**The longitudinal speed of sound and volume per atom of crystals that contain fluorine**

Listed below are the longitudinal speed of sound and volume per atom of 10 crystals that contain fluorine, each of them calculated at the PET-MAD-S 1.6 level with UPET.

| crystal | structure | longitudinal speed of sound (km/s) | volume per atom (Å³) |
|---|---|---|---|
| Cs2SBrF6 | Fm-3m | 2.671 | 21.85 |
| Ba2BrClF2 | P2_1/m | 3.724 | 24.49 |
| Na4Br3F | Pm-3m | 3.769 | 23.64 |
| Ca2CdSe2F2 | P-4m2 | 4.623 | 20.05 |
| Na4BrF3 | Pm-3m | 4.690 | 16.78 |
| SrCdF4 | P4/mmm | 4.862 | 14.51 |
| NaAsNF | R3m | 5.102 | 12.85 |
| CsWN2F | P4/mmm | 5.908 | 14.36 |
| Mo2P3F3 | Cmmm | 6.713 | 20.33 |
| Al4N3F3 | C2 | 8.273 | 9.71 |

Broadly speaking, the longitudinal speed of sound falls as the volume per atom rises in this set, so that crystals with a larger volume per atom mostly show a lower longitudinal speed of sound. The comparison between Mo2P3F3 and SrCdF4 does not fit this picture. The volume per atom of Mo2P3F3 is 20.33 Å³, larger than the 14.51 Å³ of SrCdF4, but the longitudinal speed of sound of Mo2P3F3 is higher, at 6.713 km/s compared with 4.862 km/s.

For the 3 crystals that contain nitrogen, the volume per atom averages 12.31 Å³, whereas for the remaining crystals it averages 20.24 Å³. The largest volume per atom in the table is found for Ba2BrClF2, namely 24.49 Å³, and the smallest for Al4N3F3, namely 9.71 Å³.

It should be kept in mind that such calculations do not establish whether every one of these crystals can be synthesised, and some are known only as hypothetical structures.